Calculated effective electron mass, formation energy and minimum direct gap for 11 crystals that contain zinc are tabulated here. Method: r2SCAN, program: VASP. Mean atomic mass comes from the formula alone, not from the calculations.

\begin{tabular}{lrrrr}
\hline
crystal & electron mass (mₑ) & formation energy (eV/atom) & minimum direct gap (eV) & mean atomic mass (u) \\
\hline
Zn2SiH2O5 (Imm2) & 0.42 & -1.9056 & 4.0 & 24.09 \\
ZnIn2F4 (I4/mmm) & 0.41 & -2.0867 & 2.9 & 53.00 \\
CdZnS2 (Ima2) & 0.17 & -0.8617 & 1.9 & 60.48 \\
ZnCd3S4 (Pm) & 0.17 & -0.8275 & 1.7 & 66.36 \\
MgZn3Te2Se2 (Pm) & 0.14 & -0.8012 & 1.6 & 79.20 \\
Zn5TeSe4 (I-4m2) & 0.12 & -0.7763 & 1.6 & 77.04 \\
Zn2Pb6Se5S3 (Pm) & 0.36 & -0.6677 & 1.0 & 116.56 \\
Zn2CdHgTe2Se2 (Cmm2) & 0.07 & -0.5390 & 0.6 & 107.11 \\
Y2ZnP2Br2 (R3m) & 0.26 & -1.3636 & 0.5 & 66.42 \\
Mg3Zn3In4N8 (C2) & 0.06 & -0.1741 & 0.3 & 46.69 \\
Zn2CdTeSe2 (P3m1) & 0.09 & -0.6603 & 0.3 & 88.12 \\
\hline
\end{tabular}

The formation energy tends to fall as the effective electron mass rises, with some exceptions. The comparison between Zn2Pb6Se5S3 and CdZnS2 breaks the pattern. The effective electron mass is 0.36 mₑ for Zn2Pb6Se5S3 and 0.17 mₑ for CdZnS2, but the formation energy of Zn2Pb6Se5S3, −0.6677 eV/atom, is higher than the −0.8617 eV/atom found for CdZnS2. Zn2SiH2O5 has the largest effective electron mass (0.42 mₑ), Mg3Zn3In4N8 the smallest (0.06 mₑ). Whether every crystal here can actually be made is not settled by calculations of this kind. Some are known only on paper.